**Effective hole mass and band gap of selected crystals of space group C2**

Using VASP at the r2SCAN+rVV10 level, the effective hole mass and band gap were obtained for 6 crystals of space group C2. They are listed below. Before these calculations, the structures were relaxed with PBEsol. Unlike the other columns, the mean atomic mass comes directly from the formula.

| crystal | hole mass (mₑ) | band gap (eV) | mean atomic mass (u) |
|---|---|---|---|
| AuAsP2S7 | 0.790 | 1.137 | 50.75 |
| Hf3Ge3N8 | 0.942 | 2.130 | 61.82 |
| LaLuTa2O8 | 2.040 | 4.437 | 66.98 |
| AuAsP2O7 | 2.134 | 2.362 | 40.53 |
| ScInSi2O7 | 2.280 | 4.241 | 29.81 |
| Si3GeO8 | 2.422 | 5.427 | 23.74 |

Si3GeO8 has the largest band gap in the table (5.427 eV) and AuAsP2S7 the smallest (1.137 eV). On the whole, the band gap is larger where the effective hole mass is larger. Compare AuAsP2O7 with LaLuTa2O8: the effective hole mass is 2.134 mₑ and 2.040 mₑ respectively, so AuAsP2O7 has the larger effective hole mass, yet its band gap is smaller (2.362 eV against 4.437 eV).